**Density of states near the Fermi level, maximum shift of a host atom and defect formation energy across hydrogen interstitials, as calculated**

Using PBE as implemented in Quantum ESPRESSO 7.5, we computed the density of states near the Fermi level, maximum shift of a host atom and defect formation energy of 9 hydrogen interstitials, and the table shows them side by side.

| crystal | crystal structure | defect | DOS within 0.4 eV of the Fermi level (states/eV per atom) | max. shift of a host atom (Å) | defect formation energy (eV) |
|---|---|---|---|---|---|
| BaAlGe | P-6m2 | H interstitial, cell of 25 atoms | 0.4 | 0.198 | −0.676 |
| Ti2N | I4_1/amd | H interstitial, cell of 31 atoms | 0.5 | 0.023 | −0.578 |
| Ta | bcc | H interstitial, cell of 33 atoms | 1.2 | 0.066 | −0.338 |
| LaAu2 | Imma | H interstitial, cell of 25 atoms | 0.7 | 0.075 | 0.184 |
| Rh | hcp | H interstitial, cell of 37 atoms | 1.7 | 0.039 | 0.302 |
| VPt3 | Cu3Au type | H interstitial, cell of 33 atoms | 1.0 | 0.080 | 0.682 |
| Mo3Si | Pm-3n | H interstitial, cell of 33 atoms | 0.5 | 0.119 | 1.112 |
| ZrN | rock salt | H interstitial, cell of 33 atoms | 0.3 | 0.135 | 1.406 |
| WMoN2 | P6_3/mmc | H interstitial, cell of 33 atoms | 0.4 | 0.094 | 1.803 |

Across the table, densities of states near the Fermi level run from 0.3 states/eV per atom for the H interstitial in ZrN to 1.7 states/eV per atom for the H interstitial in Rh. Where the maximum shift of a host atom is larger, the density of states near the Fermi level is usually lower. The H interstitial in VPt3 and the H interstitial in Ti2N do not fit the pattern. The maximum shift of a host atom of the H interstitial in VPt3, 0.080 Å, is larger than that of the H interstitial in Ti2N, 0.023 Å, but its density of states near the Fermi level is higher: 1.0 states/eV per atom versus 0.5 states/eV per atom. The defects are neutral, and their energies refer to atoms exchanged with the pure elements.